**Computed change in volume per atom and distance to the site's neighbours in point defects in crystals that contain selenium**

Here I collect 12 point defects in crystals that contain selenium together with their change in volume per atom and distance to the site's neighbours. All values come from my own LDA calculations in SIESTA.

<table>
<tr><th>crystal</th><th>crystal structure</th><th>defect</th><th>change in volume (%)</th><th>mean distance to neighbours (Å)</th></tr>
<tr><td>SnSeS</td><td>P3m1</td><td>11.1% P, +0.75% biaxial strain in the (0001) plane</td><td>−2.78</td><td>2.60</td></tr>
<tr><td>NaInSe2</td><td>R-3m</td><td>25% Ti</td><td>−2.42</td><td>2.61</td></tr>
<tr><td>ZrTiSe2S2</td><td>P-3m1</td><td>25% P</td><td>−2.26</td><td>2.46</td></tr>
<tr><td>Pb5Se2S3</td><td>R-3m</td><td>5% Ag</td><td>−2.07</td><td>2.80</td></tr>
<tr><td>HfSe2</td><td>CdI2 type</td><td>5.56% P, −3% biaxial strain in the (0001) plane</td><td>−0.95</td><td>2.49</td></tr>
<tr><td>Ta3MoSe8</td><td>Cm</td><td>12.5% P</td><td>−0.95</td><td>2.42</td></tr>
<tr><td>Mo2TeSe2S</td><td>P3m1</td><td>12.5% As</td><td>−0.88</td><td>2.50</td></tr>
<tr><td>TaSe2</td><td>CdI2 type</td><td>11.1% Al, −3% biaxial strain in the (0001) plane</td><td>−0.47</td><td>2.49</td></tr>
<tr><td>Cu3Se2</td><td>P-42_1m</td><td>25% Cl</td><td>−0.25</td><td>2.50</td></tr>
<tr><td>NbWSe2S2</td><td>P-6m2</td><td>12.5% Br</td><td>0.25</td><td>2.62</td></tr>
<tr><td>TaMoSeS3</td><td>P3m1</td><td>16.7% As</td><td>0.59</td><td>2.56</td></tr>
<tr><td>Cd2SeS</td><td>P3m1</td><td>25% As</td><td>1.11</td><td>2.60</td></tr>
</table>

If we sort the table by change in volume per atom, SnSeS with 11.1% P comes at one end with −2.78 % and Cd2SeS with 25% As at the other with 1.11 %. I can make out no clear relation between distance to the site's neighbours and change in volume per atom in this table. With 2.61 Å and 2.60 Å, NaInSe2 with 25% Ti and Cd2SeS with 25% As are almost equal in distance to the site's neighbours. Their change in volume per atom, however, is −2.42 % and 1.11 %.